Values of volume per atom and elastic constant C11 in crystals that contain antimony

Below you will find 9 crystals that contain antimony, each with its volume per atom and elastic constant C11 as calculated in CP2K 2026.2 with LDA. Keep in mind that LDA tends to underestimate volumes a little, which makes the densities slightly too high.

```json
[
  {"crystal": "BSb (P-6m2)", "volume per atom (Å³)": 22.0, "C11 (GPa)": 268.4},
  {"crystal": "Ga2InSbN4 (P-42m)", "volume per atom (Å³)": 13.9, "C11 (GPa)": 187.3},
  {"crystal": "ScSb (rock salt)", "volume per atom (Å³)": 23.7, "C11 (GPa)": 184.3},
  {"crystal": "Sb2SeO2 (I4/mmm)", "volume per atom (Å³)": 16.6, "C11 (GPa)": 181.7},
  {"crystal": "Al2SbAs (P-4m2)", "volume per atom (Å³)": 25.2, "C11 (GPa)": 120.3},
  {"crystal": "Al4Sb3As (P3m1)", "volume per atom (Å³)": 26.8, "C11 (GPa)": 107.8},
  {"crystal": "Sb2Te2S (R3m)", "volume per atom (Å³)": 28.0, "C11 (GPa)": 94.0},
  {"crystal": "GeSb2Te3Se (R3m)", "volume per atom (Å³)": 28.2, "C11 (GPa)": 92.8},
  {"crystal": "Bi2SbTe3 (P3m1)", "volume per atom (Å³)": 32.4, "C11 (GPa)": 83.6}
]
```

The volume per atom ranges from 13.9 Å³ for Ga2InSbN4 up to 32.4 Å³ for Bi2SbTe3. There is a tendency for a larger volume per atom to go with a lower elastic constant C11. It is a tendency, not a strict rule. An example that does not fit is BSb, whose volume per atom of 22.0 Å³ is larger than the 13.9 Å³ of Ga2InSbN4, while its elastic constant C11, at 268.4 GPa, is higher than the 187.3 GPa of Ga2InSbN4. Averaged over the 3 crystals that contain tellurium, the volume per atom is 29.5 Å³. For the remaining crystals the mean is 21.4 Å³.